### Density of states near the Fermi level, formation energy, Fermi velocity and mean nearest-neighbour distance in crystals of four elements

The table lists the density of states near the Fermi level, formation energy, Fermi velocity and mean nearest-neighbour distance of 7 crystals of four elements, calculated with r2SCAN-L in VASP. It cannot be inferred from these calculations that all of the crystals are obtainable in practice, and some have so far been proposed only theoretically.

| crystal | structure | DOS within 0.2 eV of the Fermi level (states/eV per atom) | formation energy (eV/atom) | mean Fermi velocity (×10⁵ m/s) | mean nearest-neighbour distance (Å) |
|---|---|---|---|---|---|
| MnCoAuGe | F-43m | 0.61 | 0.137 | 3.6 | 2.6941 |
| NiCuPdSn | Pmmm | 0.45 | -0.177 | 5.8 | 2.6833 |
| MnCoPtGe | F-43m | 0.32 | -0.241 | 5.3 | 2.6260 |
| MnCoIrGe | F-43m | 0.26 | -0.281 | 6.0 | 2.5756 |
| MnCoRhGe | F-43m | 0.27 | -0.342 | 6.2 | 2.5622 |
| TaNbCN | Pmm2 | 0.57 | -0.801 | 3.6 | 2.2360 |
| TiTaCN | Pmm2 | 0.74 | -0.791 | 2.6 | 2.2053 |

In general, the Fermi velocity is lower where the density of states near the Fermi level is higher. NiCuPdSn departs from this tendency: its density of states near the Fermi level is higher than that of MnCoPtGe (0.45 states/eV per atom against 0.32 states/eV per atom), yet its Fermi velocity is higher (5.8 ×10⁵ m/s against 5.3 ×10⁵ m/s). The density of states near the Fermi level ranges from 0.26 states/eV per atom for MnCoIrGe to 0.74 states/eV per atom for TiTaCN.